The following 7 crystals of space group P2/m were calculated with r2SCAN. The program was the unnamed code. The table shows their formation energy and volume per atom.

```
crystal    formation energy (eV/atom)  volume per atom (Å³)
MgNbMo2                         0.223                  16.8
FeRuTe4                        −0.225                  22.2
CaCuAuSn2                      −0.419                  22.9
TaNb3S8                        −1.087                  19.9
FeRuSe4                        −0.395                  17.5
Al5Ag                           0.016                  16.2
FeRuS4                         −0.603                  14.5
```

No clear connection between the volume per atom and the formation energy can be seen here. The formation energy reaches its maximum for MgNbMo2 and its minimum for TaNb3S8. The two values are 0.223 eV/atom and −1.087 eV/atom.